Listed: density, elastic constant C44 and shear modulus of 14 crystals of space group P-6m2, computed with PET-OMAD-S in UPET. These calculations do not establish that every crystal listed can be made. Some of them exist only on paper.

```
crystal    density (g/cm³)  C44 (GPa)  shear modulus (GPa)
PtRu5                 14.3        125               156.25
Hf2NbMoN4             11.7        126               131.23
Zr5MoN6                7.7        125               129.18
NiRu2Mo               11.2         95               106.55
HfAlWC                11.6        126               106.42
TaNb5As6               8.9        153                88.47
Ti4ZnSnN2              6.3         82                78.86
HfNbC2                10.2         15                68.20
MgBe3                  1.9         82                62.34
Zr4AlGe                6.6         53                55.36
Al4P2S3                2.6          6                22.71
Al4As2S3               3.3          1                16.04
CsSr2AsI2              4.5         15                11.42
Cd4P2Se                5.2          3                10.54
```

A tendency is seen: as the density rises, the shear modulus mostly rises with it. The trend is not followed by Cd4P2Se and MgBe3. The density of Cd4P2Se is higher (5.2 g/cm³, against 1.9 g/cm³ for MgBe3), while the shear modulus of Cd4P2Se, at 10.54 GPa, is lower than the 62.34 GPa of MgBe3.

Averaged over the 3 crystals that contain hafnium, the density is 11.2 g/cm³. Over the remaining crystals it is 6.6 g/cm³. The density ranges from 1.9 g/cm³ for MgBe3 to 14.3 g/cm³ for PtRu5.